We start with 8 crystals of space group I-42d. Their band gap, mean nearest-neighbour distance and lattice parameter c were calculated with PBE+D3 in SIESTA, and the table shows the results. The mean atomic mass was not obtained from the calculations but simply worked out from each formula.

```
crystal	band gap (eV)	mean atomic mass (u)	mean nearest-neighbour distance (Å)	c (Å)
MgZnO2	2.1	30.42	1.99	9.291
MgSiP2	1.3	28.58	2.34	10.182
MgSnP2	1.3	51.24	2.54	11.604
ZnSnAs2	0.0	83.48	2.52	11.874
LiGaTe2	1.7	82.97	2.68	12.040
AlAgTe2	1.3	97.51	2.68	12.049
GaAgTe2	0.3	108.20	2.70	12.199
LiInTe2	1.5	94.24	2.75	12.815
```

Crystals with a larger lattice parameter c tend to have a larger mean nearest-neighbour distance as well, although the trend is not strict. Look at ZnSnAs2 and MgSnP2 to see that the rule is not strict: ZnSnAs2 has a larger lattice parameter c (11.874 Å against 11.604 Å), but a smaller mean nearest-neighbour distance (2.52 Å against 2.54 Å).